**Point defects in crystals that contain sulfur: outward shift of the neighbours and defect formation energy**

The table below lists the outward shift of the neighbours and defect formation energy of 6 point defects in crystals that contain sulfur, calculated with PET-OMat-S in UPET 0.3.1.

```
crystal	crystal structure	defect	mean outward shift of neighbours (Å)	defect formation energy (eV)
Sr4Se3S	Pm-3m	S vacancy, cell of 31 atoms	0.1	4.7
NbRe3Te4S4	R3m	S-on-Re antisite, cell of 24 atoms	-0.1	3.1
Cd3Se2S	P3m1	S vacancy (site 1 of 2), cell of 35 atoms	-0.2	2.7
GaMo4Se4S4	Cm	Mo vacancy (next to 3 Mo, 3 S and 3 Se), cell of 25 atoms	0.0	2.6
In4Te5S	Cm	Te vacancy (site 3 of 3), cell of 29 atoms	-0.4	0.8
Zn3Cd4SeS6	R3m	Se-on-S antisite (site 1 of 6), cell of 42 atoms	0.1	0.2
```

In this table, the outward shift of the neighbours and the defect formation energy showed no clear relation to each other. We considered neutral defects only, with energies given for exchange of atoms with the pure elements.